## Computed change in volume per atom and distance to the site's neighbours for a set of point defects in crystals that contain aluminium

The table lists the calculated change in volume per atom and distance to the site's neighbours of 11 point defects in crystals that contain aluminium. All values were obtained with PET-OMat-S+D3(BJ) in UPET.

| crystal | crystal structure | defect | change in volume (%) | mean distance to neighbours (Å) |
|---|---|---|---|---|
| Al5InN6 | P3m1 | Si-doped, cell of 48 atoms | 3.63 | 2.248 |
| AlIn2N3 | Cm | 4.17% Si | 2.92 | 2.383 |
| LiAlO2 | P4_12_12 | Na-doped, cell of 32 atoms | 2.85 | 2.191 |
| AlGa3O6 | Cm | 11.1% Sn | 2.10 | 2.081 |
| Al2Se2BrCl | Pmm2 | 12.5% Sb, −1.2% biaxial strain in the (001) plane | 1.87 | 2.689 |
| Al5GaN6 | P31m | 5.56% C | 1.25 | 1.914 |
| Al2In2As3P | R3m | Mg-doped, cell of 32 atoms | 0.89 | 2.554 |
| YAl2BiO6 | R32 | Sr-doped, cell of 40 atoms | 0.84 | 2.421 |
| InAlN2 | P3m1 | Ga-doped, cell of 36 atoms | 0.54 | 2.022 |
| Al2GaAs3 | Imm2 | 25% Si | 0.00 | 2.412 |
| Al2SbAs | P3m1 | 4.17% Zn | −0.16 | 2.498 |

Al2Se2BrCl with 12.5% Sb shows the largest distance to the site's neighbours in the table, 2.689 Å. The smallest distance to the site's neighbours, 1.914 Å, belongs to Al5GaN6 with 5.56% C. No consistent trend connects the distance to the site's neighbours with the change in volume per atom here. Splitting the table gives 4 crystals that contain nitrogen, with a mean distance to the site's neighbours of 2.142 Å. The other crystals average 2.407 Å. A similar distance to the site's neighbours does not imply a similar change in volume per atom: AlIn2N3 with 4.17% Si has 2.383 Å and 2.92 %, Al2GaAs3 with 25% Si has 2.412 Å and 0.00 %.